**Calculated change in volume per atom and distance to the site's neighbours of gallium-doped crystals**

The table below lists change in volume per atom and distance to the site's neighbours for 12 gallium-doped crystals. All values were calculated at the PBEsol level with GPAW.

```
crystal    crystal structure                                                               defect  change in volume (%)  mean distance to neighbours (Å)
SiC                   P6_3mc                                           Ga-doped, cell of 32 atoms                   1.4                           2.0132
Si5C                   P-6m2                                           Ga-doped, cell of 36 atoms                   0.1                           2.3366
Cr2CdS4               spinel                                           Ga-doped, cell of 28 atoms                  -2.0                           2.3641
Si3Ge                    R3m                                           Ga-doped, cell of 48 atoms                   0.1                           2.3995
Si3Ge2                  Imm2                                           Ga-doped, cell of 30 atoms                   0.2                           2.4196
Si4Ge5Sn                  Cm                                           Ga-doped, cell of 30 atoms                   0.4                           2.4485
Co4Si3Ge                  R3                                           Ga-doped, cell of 32 atoms                   0.1                           2.5696
PbF2                    Immm  Ga-doped, +1.6% biaxial strain in the (110) plane, cell of 24 atoms                  -0.3                           2.5763
LiZn3               P6_3/mmc                                           Ga-doped, cell of 24 atoms                   1.3                           2.7262
Ti2Zn3Ge3               C2/m                                           Ga-doped, cell of 24 atoms                   0.3                           2.7998
NbAl3                 I4/mmm                                           Ga-doped, cell of 36 atoms                  -0.1                           2.8191
LiZnSb                P6_3mc                                           Ga-doped, cell of 24 atoms                   1.4                           2.8200
```

A similar distance to the site's neighbours does not imply a similar change in volume per atom: Ga-doped Si5C and Ga-doped Cr2CdS4 have distances to the site's neighbours of 2.3366 Å and 2.3641 Å, but changes in volume per atom of 0.1 % and -2.0 %. No clear dependence of the change in volume per atom on the distance to the site's neighbours can be read from the table. The 3 crystals that contain zinc have a mean change in volume per atom of 1.0 %. For the others the mean is 0.0 %.